Crystals that contain aluminium compared by density of states near the Fermi level, mean nearest-neighbour distance and density

VASP 6.6.1 calculations at the PBEsol level gave the density of states near the Fermi level, mean nearest-neighbour distance and density of the 12 crystals that contain aluminium listed here.

| crystal | DOS within 0.2 eV of the Fermi level (states/eV per atom) | mean nearest-neighbour distance (Å) | density (g/cm³) |
|---|---|---|---|
| AlWMo2 (Ama2) | 0.44 | 2.5357 | 11.1 |
| TiAlNi4 (F-43m) | 0.87 | 2.4563 | 7.2 |
| AlIn3SbN3 (Pm) | 0.16 | 2.0370 | 6.5 |
| TiAl2Co (Pmn2_1) | 0.59 | 2.5834 | 4.9 |
| ZnAl2Pt (P-3m1) | 0.45 | 2.5320 | 7.5 |
| TiAlN2 (P4/nmm) | 0.19 | 2.0267 | 4.8 |
| Ti2NbAl5 (Pmm2) | 0.49 | 2.7378 | 4.3 |
| Eu2AlPd2 (Fdd2) | 1.90 | 2.7409 | 8.2 |
| NbAl4Ru5 (P4/m) | 0.57 | 2.5948 | 8.6 |
| AlGaSbP3 (Imm2) | 0.39 | 2.4202 | 3.7 |
| TaAlCu (Cmmm) | 0.42 | 2.7354 | 10.2 |
| Al4NiCu (Cmmm) | 0.34 | 2.4559 | 4.1 |

- Crystals with a higher density of states near the Fermi level mostly have a larger mean nearest-neighbour distance.
- One exception: TiAlNi4 has a higher density of states near the Fermi level than TaAlCu (0.87 states/eV per atom against 0.42 states/eV per atom), while its mean nearest-neighbour distance is smaller (2.4563 Å against 2.7354 Å).
- The density of states near the Fermi level is highest for Eu2AlPd2 (1.90 states/eV per atom) and lowest for AlIn3SbN3 (0.16 states/eV per atom).